Each row of the table is one of 9 point defects in crystals that contain sulfur. The columns give the distance to the site's neighbours and change in volume per atom from PET-OMat-S calculations. UPET 0.3.1 was used for all of them.

| crystal | crystal structure | defect | mean distance to neighbours (Å) | change in volume (%) |
|---|---|---|---|---|
| Cd2HgSeS2 | P3m1 | 12.5% In | 2.59 | 0.6 |
| Pb2SeS | R-3m | 25% P | 2.96 | −1.3 |
| BeS | zinc blende | Sb-doped, cell of 54 atoms | 2.32 | 1.9 |
| CdZnS2 | P3m1 | 16.7% As | 2.51 | 2.6 |
| Cd3TeSeS | P3m1 | 25% P | 2.62 | −2.5 |
| Ag3SBr | R3 | 25% Se | 2.75 | 0.2 |
| Sn4Se3S5 | Cm | 25% Bi | 2.81 | 4.1 |
| SnSeS | Cm | 12.5% As | 2.73 | 0.1 |
| PbS | rock salt | 3.7% Ir | 2.46 | −1.6 |

The distance to the site's neighbours is largest for Pb2SeS with 25% P (2.96 Å). It is smallest for Sb-doped BeS (2.32 Å). In this table, knowing the distance to the site's neighbours of a crystal tells us little about its change in volume per atom.